### Tellurium-doped crystals, calculated change in volume per atom and distance to the site's neighbours

For 13 tellurium-doped crystals, the change in volume per atom and distance to the site's neighbours were calculated with MACE-MPA-0+D3(BJ) using MACE. The results are given below.

```
crystal    crystal structure                      defect  change in volume (%)  mean distance to neighbours (Å)
CsCl               rock salt  Te-doped, cell of 32 atoms                  2.45                             3.63
SnSeS                     Cm  Te-doped, cell of 27 atoms                  1.42                             2.88
HfSeS                   P3m1  Te-doped, cell of 36 atoms                  1.23                             2.85
InSe                P6_3/mmc  Te-doped, cell of 32 atoms                  1.01                             2.81
GaIn3Se4                P3m1  Te-doped, cell of 32 atoms                  1.04                             2.80
CdHgI2Br2              P-4m2  Te-doped, cell of 24 atoms                  1.93                             2.77
As5P                    Aem2  Te-doped, cell of 36 atoms                  1.44                             2.70
Mo2SeS3                P-3m1  Te-doped, cell of 36 atoms                  1.15                             2.69
AlGa2As3                Imm2  Te-doped, cell of 30 atoms                  1.22                             2.68
MgZnSeS                 P3m1  Te-doped, cell of 36 atoms                  1.25                             2.64
Al8Se7S                 P3m1  Te-doped, cell of 64 atoms                  0.67                             2.63
Ga3P3H2                  R3m  Te-doped, cell of 32 atoms                  4.39                             2.62
Al3AsPN                 P3m1  Te-doped, cell of 24 atoms                  3.17                             2.60
```

The largest distance to the site's neighbours in the table belongs to Te-doped CsCl, at 3.63 Å. The smallest distance to the site's neighbours belongs to Te-doped Al3AsPN, at 2.60 Å. Sorting by the distance to the site's neighbours does not bring the change in volume per atom into any recognizable order. Although Te-doped MgZnSeS and Te-doped Al3AsPN differ little in distance to the site's neighbours, with 2.64 Å and 2.60 Å, the change in volume per atom is 1.25 % for Te-doped MgZnSeS and 3.17 % for Te-doped Al3AsPN.